Work function, surface energy, density of states near the Fermi level and mean nearest-neighbour distance of films that contain silicon, calculated values

The following table holds 9 films that contain silicon together with their work function, surface energy, density of states near the Fermi level and mean nearest-neighbour distance, all calculated by me with PBEsol in GPAW 26.7.0.

| crystal | crystal structure | film | work function (eV) | surface energy (J/m²) | DOS within 0.2 eV of the Fermi level (states/eV per atom) | mean nearest-neighbour distance (Å) |
|---|---|---|---|---|---|---|
| NbWSi3Ge(010) | Amm2 | 9.2 Å | 4.3 | 2.26 | 0.580 | 2.588 |
| MoSiGe(110) | I4mm | 9.2 Å | 4.3 | 2.17 | 0.550 | 2.554 |
| ZrPtSi2(010) | Pmc2_1 | 20.8 Å | 3.1 | 2.53 | 0.608 | 2.543 |
| Mg2Cu3Si(10-10) | P6_3/mmc | 12.9 Å | 4.0 | 1.39 | 0.296 | 2.535 |
| WMoSi4(100) | Cmmm | 9.0 Å | 4.4 | 2.48 | 0.454 | 2.530 |
| ScCo2Si2(100) | I4/mmm | 5.6 Å | 4.5 | 2.56 | 0.759 | 2.328 |
| NiIrSi4(11-20) | R-3m | 5.9 Å | 4.9 | 1.56 | 0.506 | 2.326 |
| MoSiC2(10-10) | P6_3mc | 10.7 Å | 4.6 | 1.78 | 0.385 | 1.895 |
| Si3C(110) | Imm2 | 6.5 Å | 4.7 | 1.60 | 0.244 | 1.862 |

The work function is largest for NiIrSi4(11-20), with 4.9 eV, and smallest for ZrPtSi2(010), with 3.1 eV. Crystals with a larger mean nearest-neighbour distance mostly have a smaller work function. One counterexample is NbWSi3Ge(010) compared with ZrPtSi2(010). Its mean nearest-neighbour distance is larger (2.588 Å versus 2.543 Å), while its work function is larger (4.3 eV versus 3.1 eV). Nearly the same mean nearest-neighbour distance does not mean the same work function here: ZrPtSi2(010) has 2.543 Å and 3.1 eV, WMoSi4(100) has 2.530 Å and 4.4 eV.